We ran PBE in GPAW 26.7.0 on 10 point defects in crystals that contain silicon. What came out is the change in volume per atom and distance to the site's neighbours you see in the table.

```json
[
  {"crystal": "SiGe", "crystal structure": "Cm", "defect": "B-doped, cell of 30 atoms", "change in volume (%)": -3.1, "mean distance to neighbours (Å)": 2.102},
  {"crystal": "Si3Ge", "crystal structure": "Imm2", "defect": "P-doped, cell of 32 atoms", "change in volume (%)": -0.9, "mean distance to neighbours (Å)": 2.379},
  {"crystal": "Si6Ge5Sn", "crystal structure": "P3m1", "defect": "5.56% Ga", "change in volume (%)": 0.3, "mean distance to neighbours (Å)": 2.474},
  {"crystal": "V3Si", "crystal structure": "Pm-3n", "defect": "25% As", "change in volume (%)": 0.6, "mean distance to neighbours (Å)": 2.666},
  {"crystal": "Ta2NbSi6", "crystal structure": "C222", "defect": "Hf-doped, cell of 36 atoms", "change in volume (%)": 0.8, "mean distance to neighbours (Å)": 2.745},
  {"crystal": "CoSi2", "crystal structure": "fluorite", "defect": "Cu-doped, cell of 24 atoms", "change in volume (%)": 1.2, "mean distance to neighbours (Å)": 2.410},
  {"crystal": "TiSiO4", "crystal structure": "Cmmm", "defect": "12.5% F", "change in volume (%)": 2.1, "mean distance to neighbours (Å)": 2.090},
  {"crystal": "Si7Ge3", "crystal structure": "Cm", "defect": "16.7% In", "change in volume (%)": 2.1, "mean distance to neighbours (Å)": 2.597},
  {"crystal": "Si4Ge3Sn", "crystal structure": "Pm", "defect": "8.33% Bi", "change in volume (%)": 2.3, "mean distance to neighbours (Å)": 2.717},
  {"crystal": "HfSiC2", "crystal structure": "R3m", "defect": "14.3% In", "change in volume (%)": 2.8, "mean distance to neighbours (Å)": 2.315}
]
```

Which crystal has the largest distance to the site's neighbours? That's Hf-doped Ta2NbSi6, at 2.745 Å. The smallest belongs to TiSiO4 with 12.5% F, at 2.090 Å. What about the distance to the site's neighbours and the change in volume per atom? In this table I don't see a clear link between them. Compare B-doped SiGe and TiSiO4 with 12.5% F. The distance to the site's neighbours is almost the same, 2.102 Å and 2.090 Å. The change in volume per atom isn't: −3.1 % against 2.1 %.